## Crystals that contain sulfur: minimum direct gap, effective electron mass and formation energy

For 11 crystals that contain sulfur the table gives minimum direct gap, effective electron mass and formation energy. The numbers were calculated with PBEsol, run in VASP 6.6.1.

```
crystal,minimum direct gap (eV),electron mass (mₑ),formation energy (eV/atom)
KTcS4 (I4_1/a),0.54,0.69,-0.4317
Hg3Pb2S5 (I-4m2),0.56,0.36,-0.2064
MgHgS2 (R3m),0.70,0.10,-0.7867
Sc2CS (R3m),0.71,1.53,-0.8485
SrMoS4 (I4_1/a),0.76,0.86,-0.9298
Zr3HfS8 (P1),0.91,0.58,-1.5637
SiPbS4 (I-4),0.99,0.59,-0.3322
LuAlGa2S6 (R3),1.34,0.22,-1.0216
MgAlInTe2S2 (C2),1.49,0.24,-0.7203
MgZn4SeS4 (R3m),1.62,0.16,-0.8898
Li2InBiS4 (C2/m),1.98,0.71,-0.8468
```

Sorting by minimum direct gap does not put the effective electron mass in any recognisable order. MgHgS2 and Sc2CS have nearly the same minimum direct gap, 0.70 eV and 0.71 eV, but clearly different effective electron masses, 0.10 mₑ and 1.53 mₑ.